Selected crystals of three elements and their calculated band gaps

For 10 crystals of three elements, the band gaps given here were obtained from calculations with r2SCAN, performed in VASP 6.6.1. The crystal structures used in these calculations had previously been relaxed with PBEsol. The column for mean atomic mass is derived from the composition of each crystal rather than from the calculations.

```
crystal,band gap (eV),mean atomic mass (u)
NbPO5 (P4/nmm),3.73,29.12
SnSiO4 (Pc),3.75,35.13
FeCoO2 (R-3m),0.00,36.69
NiAs2O4 (P4_2/mbc),1.98,38.93
HfVN2 (P-6m2),0.00,64.36
GdYN2 (P-6m2),0.51,68.54
In5AsP4 (R3m),0.78,77.29
SrAlPt (P-6m2),0.00,103.23
FeRu5Sn6 (C2/m),0.00,106.12
ZrTi2Os3 (P-3m1),0.00,126.27
```

Crystals with a higher mean atomic mass generally have a smaller band gap, although the relation is not strict. In5AsP4 and FeCoO2 do not follow the tendency. The mean atomic mass is 77.29 u for In5AsP4 and 36.69 u for FeCoO2, so higher for In5AsP4, while the band gap of In5AsP4 (0.78 eV) is larger than that of FeCoO2 (0.00 eV). A comparison of averages gives a mean band gap of 2.37 eV for the 4 crystals that contain oxygen, against 0.21 eV for all other entries.